# Table of change in volume per atom and density of states near the Fermi level for point defects in crystals that contain aluminium

For 7 point defects in crystals that contain aluminium, the change in volume per atom and density of states near the Fermi level were calculated with LDA using VASP. The results are given in the table.

```
crystal,crystal structure,defect,change in volume (%),DOS within 0.4 eV of the Fermi level (states/eV per atom)
AlAg,WC type,"12.5% Si, −0.8% biaxial strain in the (0001) plane",-0.18,0.3
Al2Cu,CdI2 type,25% Zn,-2.91,0.3
Mg5Al3,C2,20% Cd,-1.14,0.4
Al6CuIrMo,I4mm,"Au-doped, cell of 36 atoms",1.23,0.4
MgAl2Ir,Heusler,"Ag-doped, cell of 32 atoms",0.03,0.3
Al8Co3Ni4Rh,P4/mmm,12.5% Cd,2.99,0.5
Al10CoMo,R-3,"Ga-doped, cell of 48 atoms",1.73,0.5
```

Al8Co3Ni4Rh with 12.5% Cd has the largest change in volume per atom of all entries, 2.99 %, while Al2Cu with 25% Zn has the smallest change in volume per atom, -2.91 %. In general, the density of states near the Fermi level is higher where the change in volume per atom is larger. One deviation concerns Ag-doped MgAl2Ir and Mg5Al3 with 20% Cd: with 0.03 % against -1.14 %, Ag-doped MgAl2Ir has the larger change in volume per atom, yet its density of states near the Fermi level, 0.3 states/eV per atom, is lower than the 0.4 states/eV per atom of Mg5Al3 with 20% Cd.